## The Fermi velocity, density, mean nearest-neighbour distance and density of states near the Fermi level of crystals that contain mercury

The table below lists the Fermi velocity, density, mean nearest-neighbour distance and density of states near the Fermi level of 9 crystals that contain mercury, calculated with PBE+D3(BJ) in CP2K 2026.2.

```
crystal,structure,mean Fermi velocity (×10⁵ m/s),density (g/cm³),mean nearest-neighbour distance (Å),DOS within 0.2 eV of the Fermi level (states/eV per atom)
Hg2PF,R3m,5.247,7.827,2.4923,0.21
Hg2NF,R3m,2.796,9.108,2.2638,0.29
Hg2AsBr,P3m1,6.510,8.280,2.7654,0.30
Hg2AsF,P3m1,6.169,8.754,2.5132,0.31
Hg2AsI,P3m1,6.434,8.404,2.8216,0.31
Hg2AsBr,R-3m,6.457,9.094,2.8664,0.35
Ag2HgSi,F-43m,7.471,10.221,2.8622,0.47
HgBiO2,R-3m,3.236,9.132,2.3058,0.57
Ag2HgBi,F-43m,8.061,11.749,3.0617,0.58
```

In most cases, a crystal with a higher density also has a higher density of states near the Fermi level, though this should be read as a tendency rather than a strict rule. Looking closely, Hg2NF and Hg2AsI do not fit the pattern. The density is 9.108 g/cm³ for Hg2NF and 8.404 g/cm³ for Hg2AsI, while the density of states near the Fermi level is 0.29 states/eV per atom for Hg2NF and 0.31 states/eV per atom for Hg2AsI, so the density of states near the Fermi level of Hg2NF is lower. A similar density does not guarantee a similar density of states near the Fermi level. For Hg2AsBr (R-3m) and HgBiO2 the density is 9.094 g/cm³ and 9.132 g/cm³, but the density of states near the Fermi level is 0.35 states/eV per atom and 0.57 states/eV per atom.